Results: shear modulus, entropy at 298 K and effective electron mass for crystals that contain antimony

For 10 crystals that contain antimony I calculated the shear modulus, entropy at 298 K and effective electron mass with PBEsol, using VASP 6.6.1. The results are in the table.

```json
[
  {"crystal": "B3SbAsP", "structure": "Cm", "shear modulus (GPa)": 119, "entropy at 298 K (J/(K·mol of atoms))": 15.9, "electron mass (mₑ)": 0.29},
  {"crystal": "Nb2Fe2SbAs", "structure": "P-4m2", "shear modulus (GPa)": 94, "entropy at 298 K (J/(K·mol of atoms))": 26.6, "electron mass (mₑ)": 0.29},
  {"crystal": "CoSbS", "structure": "P2_13", "shear modulus (GPa)": 93, "entropy at 298 K (J/(K·mol of atoms))": 25.7, "electron mass (mₑ)": 6.34},
  {"crystal": "YSc3Pt4Sb4", "structure": "P-43m", "shear modulus (GPa)": 58, "entropy at 298 K (J/(K·mol of atoms))": 35.5, "electron mass (mₑ)": 1.14},
  {"crystal": "BaSb2O6", "structure": "P-31m", "shear modulus (GPa)": 42, "entropy at 298 K (J/(K·mol of atoms))": 21.3, "electron mass (mₑ)": 0.42},
  {"crystal": "NaSbO3", "structure": "R-3", "shear modulus (GPa)": 37, "entropy at 298 K (J/(K·mol of atoms))": 19.6, "electron mass (mₑ)": 0.39},
  {"crystal": "Al2SbP", "structure": "P-4m2", "shear modulus (GPa)": 36, "entropy at 298 K (J/(K·mol of atoms))": 27.5, "electron mass (mₑ)": 0.23},
  {"crystal": "Al3GaSb4", "structure": "P-43m", "shear modulus (GPa)": 29, "entropy at 298 K (J/(K·mol of atoms))": 34.6, "electron mass (mₑ)": 0.11},
  {"crystal": "Al2InSb3", "structure": "Imm2", "shear modulus (GPa)": 26, "entropy at 298 K (J/(K·mol of atoms))": 37.0, "electron mass (mₑ)": 0.05},
  {"crystal": "InAlSb2", "structure": "R3m", "shear modulus (GPa)": 24, "entropy at 298 K (J/(K·mol of atoms))": 38.6, "electron mass (mₑ)": 0.03}
]
```

As a rule in this table, a higher entropy at 298 K goes together with a lower shear modulus. Nb2Fe2SbAs and NaSbO3 go against this. Nb2Fe2SbAs has the higher entropy at 298 K of the two, 26.6 J/(K·mol of atoms) compared with 19.6 J/(K·mol of atoms), but its shear modulus, 94 GPa, is higher than the 37 GPa of NaSbO3.